## Results for crystals of space group Cm that contain phosphorus: band gaps

For 10 crystals of space group Cm that contain phosphorus, band gaps were calculated with rSCAN in GPAW and are tabulated below. The geometries come from an earlier PBE relaxation. The column of mean atomic mass needs no calculation, since the formula fixes it.

```
crystal        mean atomic mass (u)  band gap (eV)
Al3Ga2SbAs2P2                  55.4            1.1
Al3Ga2As3P2                    50.7            1.7
Al3Ga2Sb2As2P                  64.5            0.7
Al2Ga4As3P3                    54.2            1.5
Al3Ga2As2P3                    46.3            1.7
Al5GaP6                        32.5            2.2
Al8SbP7                        34.7            1.1
Ga3In2As2P3                    68.2            0.9
AlGaAsP                        50.7            1.6
Al5InP6                        36.3            2.1
```

Of all entries, Al5GaP6 has the largest band gap, at 2.2 eV, and Al3Ga2Sb2As2P the smallest, at 0.7 eV. A larger band gap mostly goes with a lower mean atomic mass. One case against the tendency is Al3Ga2As3P2 versus Al8SbP7: band gap 1.7 eV against 1.1 eV, but mean atomic mass 50.7 u against 34.7 u, so the mean atomic mass of Al3Ga2As3P2 is higher. Mean band gap: 1.0 eV for the 3 crystals that contain antimony, 1.7 eV for the others.